The following table gathers calculated effective electron mass and minimum direct gap for 7 crystals that contain bismuth. The calculations were performed in VASP at the r2SCAN+rVV10 level. Structural relaxation had been carried out in advance with rVV10.

| crystal | structure | electron mass (mₑ) | minimum direct gap (eV) |
|---|---|---|---|
| NbSn2BiO6 | Pmm2 | 0.619 | 2.0 |
| TaPb2BiO6 | Pmm2 | 0.548 | 1.9 |
| GeBi2Te2S2 | R3m | 0.224 | 1.1 |
| GeBiSb3S7 | P3m1 | 0.225 | 0.6 |
| GeBiSbTe4 | R-3m | 0.113 | 0.6 |
| GeBi3SbSe7 | P3m1 | 0.152 | 0.4 |
| GeBiSb3Te7 | P3m1 | 0.131 | 0.4 |

Averaged over the 4 crystals that contain antimony, the minimum direct gap is 0.5 eV, compared with 1.7 eV for the others. On the whole, crystals with a larger minimum direct gap also have a larger effective electron mass, though the tendency is not without exceptions. The tendency does not hold for GeBiSbTe4 and GeBi3SbSe7. Although the minimum direct gap of GeBiSbTe4 is larger (0.6 eV as against 0.4 eV), its effective electron mass of 0.113 mₑ is smaller than the 0.152 mₑ of GeBi3SbSe7.